# Maximum zone-centre phonon frequency without LO shift, minimum optical phonon frequency and mean nearest-neighbour distance for crystals that contain carbon

Below are the maximum zone-centre phonon frequency without LO shift, minimum optical phonon frequency and mean nearest-neighbour distance of 14 crystals that contain carbon. All values were calculated at the LDA level with CP2K 2026.2.

<table>
<tr><th>crystal</th><th>structure</th><th>max. phonon at Γ, no LO shift (cm⁻¹)</th><th>min. optical phonon at Γ (cm⁻¹)</th><th>mean nearest-neighbour distance (Å)</th></tr>
<tr><td>Sn5C3</td><td>P-43m</td><td>499</td><td>85.94</td><td>2.2847</td></tr>
<tr><td>GeSn2C</td><td>R3m</td><td>542</td><td>60.64</td><td>2.2826</td></tr>
<tr><td>Ge5Sn2C</td><td>R3m</td><td>605</td><td>44.99</td><td>2.3111</td></tr>
<tr><td>Ge7C</td><td>P3m1</td><td>651</td><td>53.87</td><td>2.2401</td></tr>
<tr><td>Si7C</td><td>I-42m</td><td>707</td><td>167.40</td><td>2.0733</td></tr>
<tr><td>Si2GeC</td><td>I-42d</td><td>713</td><td>155.12</td><td>2.0268</td></tr>
<tr><td>Si2GeC</td><td>P3m1</td><td>720</td><td>115.16</td><td>2.0262</td></tr>
<tr><td>Ti3AlC</td><td>Pm-3m</td><td>726</td><td>230.29</td><td>2.2213</td></tr>
<tr><td>Si3GeC2</td><td>I-4m2</td><td>745</td><td>132.36</td><td>1.9714</td></tr>
<tr><td>GeC</td><td>P6_3mc</td><td>794</td><td>124.36</td><td>1.9489</td></tr>
<tr><td>GeC</td><td>P6_3/mmc</td><td>876</td><td>29.20</td><td>1.8308</td></tr>
<tr><td>Al4C3</td><td>R-3m</td><td>880</td><td>173.56</td><td>1.9413</td></tr>
<tr><td>CO2</td><td>P4_12_12</td><td>1281</td><td>174.20</td><td>1.3665</td></tr>
<tr><td>YC2</td><td>I4/mmm</td><td>1689</td><td>355.00</td><td>1.6586</td></tr>
</table>

On the whole, the mean nearest-neighbour distance runs against the maximum zone-centre phonon frequency without LO shift: where the maximum zone-centre phonon frequency without LO shift is higher, the mean nearest-neighbour distance is usually smaller. Compare Ti3AlC with Si2GeC (I-42d). The maximum zone-centre phonon frequency without LO shift is 726 cm⁻¹ for Ti3AlC and 713 cm⁻¹ for Si2GeC (I-42d), so it is higher for Ti3AlC, yet the mean nearest-neighbour distance of Ti3AlC, 2.2213 Å, is larger than the 2.0268 Å of Si2GeC (I-42d). At the upper end of the mean nearest-neighbour distance values is Ge5Sn2C with 2.3111 Å. At the lower end is CO2 with 1.3665 Å.